**Results for crystals that contain indium (volume per atom and minimum direct gap)**

The table lists 14 crystals that contain indium with their volume per atom and minimum direct gap. Every value comes from my PBEsol calculations in GPAW 26.7.0.

| crystal | volume per atom (Å³) | minimum direct gap (eV) |
|---|---|---|
| Sc2AlInN4 (Imma) | 10.878 | 0.9 |
| ScAl2InN4 (Pm) | 12.426 | 2.2 |
| YScInN3 (P3m1) | 12.598 | 2.0 |
| GaInBi2O6 (P-6m2) | 14.391 | 1.9 |
| InCuCl4 (R-3m) | 22.082 | 1.0 |
| Al3InAs4 (Cm) | 24.113 | 1.2 |
| NaInSe2 (I4/mcm) | 24.545 | 1.4 |
| AlIn3As3P (P3m1) | 26.007 | 0.3 |
| ZnIn2Se4 (I-42m) | 26.483 | 0.8 |
| NaInPI (R3m) | 26.920 | 1.2 |
| Al2InSb2As (P3m1) | 28.690 | 0.3 |
| CsRbIn2BrCl5 (Imm2) | 32.814 | 1.7 |
| Cs2AlInBr4Cl2 (I4/mmm) | 32.966 | 2.6 |
| KInSe2 (P-4m2) | 34.101 | 0.9 |

In this table, volume per atom does not follow minimum direct gap in any consistent direction. For the 3 crystals that contain arsenic I get a mean minimum direct gap of 0.6 eV, against 1.5 eV for all the others.